### Calculated bulk modulus and effective hole mass for crystals that contain oxygen

The bulk modulus and effective hole mass of 14 crystals that contain oxygen, calculated at the HSE06 level with the unnamed plane-wave code, are listed in the table.

| crystal | bulk modulus (GPa) | hole mass (mₑ) |
|---|---|---|
| La2TaN3O (Immm) | 194.7 | 0.4 |
| YAlCO (P6_3mc) | 165.0 | 0.6 |
| LuSiO (R-3m) | 116.9 | 0.6 |
| La4TeSO4 (Cmmm) | 74.2 | 0.6 |
| Sr4CaO5 (I4/m) | 95.7 | 0.9 |
| CaMg2Hg3O6 (C2/m) | 90.2 | 1.3 |
| TiGeN2O (Cc) | 100.8 | 1.9 |
| TaNbIn2O8 (P2) | 189.4 | 1.9 |
| YScO3 (Pmn2_1) | 154.7 | 2.0 |
| PNO (I2_12_12_1) | 54.8 | 2.1 |
| TeSeO6 (R-3) | 136.3 | 2.2 |
| SrMnWO6 (P312) | 109.8 | 2.4 |
| InCuO2 (R-3m) | 138.6 | 2.4 |
| GdGa3O6 (R3) | 183.6 | 2.7 |

The effective hole masses are not ordered in any evident manner by the bulk moduli.